Results for crystals of space group P6_3/mmc that contain copper: band gaps

This page collects calculated band gaps for 6 crystals of space group P6_3/mmc that contain copper. The calculations used PBE as implemented in FLEUR MaX-R8.1. Structure relaxation was done earlier, with LDA. Mean atomic masses come directly from the formulas, not from the calculations.

| crystal | band gap (eV) | mean atomic mass (u) |
|---|---|---|
| Cu | 0.00 | 63.5 |
| AlCuO2 | 2.12 | 30.6 |
| InCuO2 | 0.51 | 52.6 |
| BaCuP | 0.00 | 77.3 |
| GaCuO2 | 1.14 | 41.3 |
| CuScO2 | 2.34 | 35.1 |

There is a general tendency for the mean atomic mass to be lower in crystals where the band gap is larger. CuScO2 goes against this tendency. Its band gap is larger than that of AlCuO2 (2.34 eV against 2.12 eV), yet its mean atomic mass is higher (35.1 u against 30.6 u). In the series AlCuO2 2.12 eV, GaCuO2 1.14 eV, InCuO2 0.51 eV, each step down the group gives a lower band gap.